Using SIESTA 5.4.2 at the PW91 level, I obtained the net spin moment per atom and formation energy of 7 crystals that contain chromium, as listed below. Some of these crystals exist only on paper, and calculations like mine do not show which of them can be made.

```
crystal,structure,net moment per atom (μB),formation energy (eV/atom)
CrSi2,fluorite,1.0,0.2068
Cr2TeSe,P-3m1,2.0,-0.2870
LiCr4AsO8,I-4m2,0.0,-1.9886
LiCr4SbO8,I-4m2,0.0,-2.0015
TaCrN2,Imm2,0.2,-1.0336
LiCr4BiO8,I-4m2,0.0,-2.0089
TaCrN2,P-6,0.3,-0.9054
```

Averaged over the 3 crystals that contain oxygen, the net spin moment per atom is 0.0 μB. The remaining crystals average 0.9 μB. Crystals with a larger net spin moment per atom mostly have a higher formation energy as well. The tendency does not hold for Cr2TeSe and CrSi2: although the net spin moment per atom of Cr2TeSe (2.0 μB) is larger than that of CrSi2 (1.0 μB), the formation energy of Cr2TeSe (-0.2870 eV/atom) is lower than that of CrSi2 (0.2068 eV/atom).